Computed ionisation energy, band gap and electron affinity for sheets that contain antimony

We calculated the ionisation energy, band gap and electron affinity of 7 sheets that contain antimony with HSE06 as implemented in VASP 6.6.1, and the table that follows reports the values obtained. As a preliminary step, the crystal structures had been relaxed with r2SCAN+D3(BJ), and these structures were then used unchanged.

| crystal | form | ionisation energy (eV) | band gap (eV) | electron affinity (eV) |
|---|---|---|---|---|
| BiSbTe2Se | 2 layers | 5.268 | 0.826 | 4.44 |
| SbI3 | single layer | 6.615 | 2.809 | 3.81 |
| Sb2Te3 | 3 layers | 4.893 | 0.574 | 4.32 |
| Sb2Se3 | 2 layers | 5.494 | 0.655 | 4.84 |
| Sb2TeSe2 | turned 180°, Se over Te | 5.531 | 0.923 | 4.61 |
| Bi4Sb2Te9 | 2 layers | 5.228 | 0.877 | 4.35 |
| Sb6Te7Se2 | 2 layers | 5.101 | 0.753 | 4.35 |

At the upper end of the band gap values stands SbI3 with 2.809 eV, and at the lower end stands Sb2Te3 with 0.574 eV. Crystals with a larger band gap tend to have a higher ionisation energy as well, although the trend is not strict. An exception to the trend appears when Bi4Sb2Te9 is compared with Sb2Se3. The band gap of Bi4Sb2Te9, 0.877 eV, is larger than that of Sb2Se3, 0.655 eV, and still its ionisation energy is lower, 5.228 eV against 5.494 eV.